Below, the lattice parameter a, lattice parameter b and density of 9 crystals of space group Pc that contain sulfur are shown. These values were obtained from MACE-MPA-0 calculations in MACE.

```
crystal,a (Å),b (Å),density (g/cm³)
SnSeS,6.74,8.379,4.10
HfTiS4,5.97,6.260,5.27
ZrHfS4,6.13,6.404,5.45
Li2ZnSnS4,6.43,6.801,3.08
HfVS4,6.02,6.173,5.50
Fe2SbAsS2,5.90,5.776,6.66
ZrVS4,6.03,6.245,4.12
Li2MgSnS4,6.50,6.915,2.59
Fe2GeSeS2,5.72,5.679,6.21
```

Of all entries, the density of Fe2SbAsS2 is highest (6.66 g/cm³). That of Li2MgSnS4 is lowest (2.59 g/cm³). The lattice parameter b and the density tend to move in opposite directions. A larger lattice parameter b is mostly found with a lower density. ZrHfS4 is an exception. Its lattice parameter b is larger than that of ZrVS4 (6.404 Å against 6.245 Å). Yet its density, 5.45 g/cm³, is higher than that of ZrVS4, 4.12 g/cm³.